# Calculated longitudinal speed of sound and elastic constant C11 for crystals of 5 elements

For 9 crystals of 5 elements, longitudinal speed of sound and elastic constant C11 were computed with PET-OMat-S, using UPET 0.3.1, and are collected below.

| crystal | longitudinal speed of sound (km/s) | C11 (GPa) |
|---|---|---|
| Ga4In4BiSb3As4 (R3m) | 3.750 | 84 |
| TaNbV2CN3 (P4mm) | 7.039 | 468 |
| CdCuAgSiTe4 (I-4) | 3.398 | 57 |
| Mg2Hg6Te6SeS (R3m) | 2.817 | 55 |
| Zr2Hf2NbVN6 (P3m1) | 6.608 | 391 |
| Hf4TiSi2GeO16 (P-4m2) | 6.842 | 371 |
| TaNbCrMoC2 (P3m1) | 6.132 | 414 |
| LiFe3Co3Si2Ge2 (R3m) | 6.112 | 284 |
| Nb2V2Si4As3P (I4mm) | 7.034 | 334 |

Sorting by elastic constant C11 roughly sorts by longitudinal speed of sound as well, with a higher elastic constant C11 usually meaning a higher longitudinal speed of sound. Not every pair follows the tendency. The elastic constant C11 of TaNbCrMoC2 is higher than that of Nb2V2Si4As3P (414 GPa versus 334 GPa), while its longitudinal speed of sound of 6.132 km/s is lower than the 7.034 km/s of Nb2V2Si4As3P. The highest elastic constant C11 in the table belongs to TaNbV2CN3 (468 GPa), the lowest elastic constant C11 to Mg2Hg6Te6SeS (55 GPa).

Caveat: calculations of this kind say nothing about whether each of these crystals can be made. Some exist only on paper.